### Density, formation energy and lattice parameter a of crystals with the rock-salt structure

The values below are calculated with r2SCAN in VASP 6.6.1 and cover the density, formation energy and lattice parameter a of 9 crystals with the rock-salt structure. Only the mean atomic mass derives from the formula itself, not from the calculations.

| crystal | density (g/cm³) | mean atomic mass (u) | formation energy (eV/atom) | a (Å) |
|---|---|---|---|---|
| LuN | 11.71 | 94.5 | −2.22 | 4.75 |
| TaP | 10.96 | 106.0 | −0.46 | 5.05 |
| ScBi | 7.75 | 127.0 | −0.86 | 6.01 |
| NiSe | 7.52 | 68.8 | −0.20 | 4.95 |
| CdSe | 6.89 | 95.7 | −0.65 | 5.69 |
| FeSe | 6.20 | 67.4 | −0.06 | 5.25 |
| InI | 4.73 | 120.9 | −0.62 | 6.98 |
| VCl | 3.78 | 43.2 | −0.26 | 5.34 |
| KS | 1.80 | 35.6 | −0.40 | 6.40 |

InI has the largest lattice parameter a in the table (6.98 Å), and LuN has the smallest lattice parameter a (4.75 Å). The lattice parameter a mostly decreases as the density increases: a higher density usually comes with a smaller lattice parameter a. Compared with FeSe, ScBi has a higher density (7.75 g/cm³ against 6.20 g/cm³) but a larger lattice parameter a (6.01 Å against 5.25 Å), contrary to the trend.